The following table gives the density and minimum direct gap of 10 crystals that contain sulfur. The values are results of PBEsol calculations carried out in GPAW 26.7.0.

| crystal | density (g/cm³) | minimum direct gap (eV) |
|---|---|---|
| Mg4Se3S (P3m1) | 3.02 | 2.66 |
| ZnAl2S4 (spinel) | 3.31 | 2.38 |
| Mg4Te3S (P-4m2) | 3.52 | 2.07 |
| ZnAgPS4 (I-4) | 3.69 | 2.31 |
| SnS (wurtzite) | 4.26 | 0.62 |
| Al2Ag2SeS3 (C2) | 4.29 | 1.60 |
| Mg2Zn4Te3S3 (P3m1) | 4.42 | 0.65 |
| Ba3SnS4 (Pm-3m) | 4.53 | 0.93 |
| Zn4Se3S (P3m1) | 5.11 | 1.35 |
| ZrHfS4 (P2_1/m) | 5.66 | 0.82 |

The minimum direct gap and the density broadly run against each other: crystals whose minimum direct gap is larger mostly have a lower density. Zn4Se3S and SnS do not fit the pattern. With 1.35 eV, Zn4Se3S has a larger minimum direct gap than SnS with 0.62 eV, yet the density of Zn4Se3S (5.11 g/cm³) is higher than that of SnS (4.26 g/cm³). Mg4Se3S shows the largest minimum direct gap in the table (2.66 eV), SnS the smallest (0.62 eV).